This screening covers 14 crystals of space group C222 that contain selenium. For each crystal, the mean nearest-neighbour distance, lattice parameter c and density were computed at the PBEsol level using VASP 6.6.1.

| crystal | mean nearest-neighbour distance (Å) | c (Å) | density (g/cm³) |
|---|---|---|---|
| Ge2BiSb3Se8 | 2.78 | 8.0252 | 6.21 |
| Hg3Te2Se | 2.73 | 6.3985 | 7.93 |
| Rb3Ga4TlTe4Se4 | 2.73 | 6.7712 | 5.49 |
| Sc2In2GeSnSe8 | 2.72 | 7.8417 | 5.57 |
| Cd2TeSe | 2.68 | 6.2932 | 5.76 |
| Hg5TeSe2S2 | 2.62 | 6.1282 | 7.85 |
| ZrHfGe2Se8 | 2.55 | 7.2219 | 5.33 |
| ZnCdHgSe3 | 2.55 | 5.9237 | 6.45 |
| Zn3Te2Se | 2.52 | 5.9253 | 5.64 |
| ZrHfSi2Se8 | 2.47 | 7.0554 | 5.09 |
| AlSi2Se6 | 2.29 | 7.6885 | 3.18 |
| Sn2Se6C | 2.25 | 7.2196 | 4.05 |
| Ge2Se6C | 2.18 | 6.9035 | 3.96 |
| Ti8SeC2S | 2.15 | 6.3574 | 4.60 |

In this table, density and mean nearest-neighbour distance mostly rise together. A few crystals may depart from this. The trend does not hold for ZnCdHgSe3 and Rb3Ga4TlTe4Se4. ZnCdHgSe3 has a higher density than Rb3Ga4TlTe4Se4 (6.45 g/cm³ and 5.49 g/cm³). Its mean nearest-neighbour distance of 2.55 Å is still smaller than the 2.73 Å of Rb3Ga4TlTe4Se4. 3 crystals in the table contain mercury. Their mean density is 7.41 g/cm³. The remaining crystals average 4.99 g/cm³. The density of Hg3Te2Se is the highest in this set, at 7.93 g/cm³. At the other end, AlSi2Se6 has a density of 3.18 g/cm³.